### Calculated mean nearest-neighbour distance and density of states near the Fermi level of crystals that contain nitrogen

We calculate the mean nearest-neighbour distance and density of states near the Fermi level of 9 crystals that contain nitrogen with PBE, using VASP, and collect the results in the table below.

```
crystal,structure,mean nearest-neighbour distance (Å),DOS within 0.2 eV of the Fermi level (states/eV per atom)
WSiN2,P3m1,1.83,0.088
HfNbN2,P3m1,2.06,0.676
VMo3N4,P-3m1,2.14,0.440
WMoN2,Pmma,2.18,0.439
TaNb2N3,P-3m1,2.20,0.456
Hf2TiNbN4,I-4m2,2.20,0.434
RbScNiN2,P-4m2,2.27,0.186
Ti2BrN,Pmm2,2.30,0.588
Na2NCl,P-6m2,2.39,0.277
```

Of all entries, HfNbN2 shows the highest density of states near the Fermi level (0.676 states/eV per atom) and WSiN2 the lowest (0.088 states/eV per atom). This set of crystals shows no clear link between mean nearest-neighbour distance and density of states near the Fermi level. The 3 crystals that contain niobium have a mean density of states near the Fermi level of 0.522 states/eV per atom. The others average 0.336 states/eV per atom.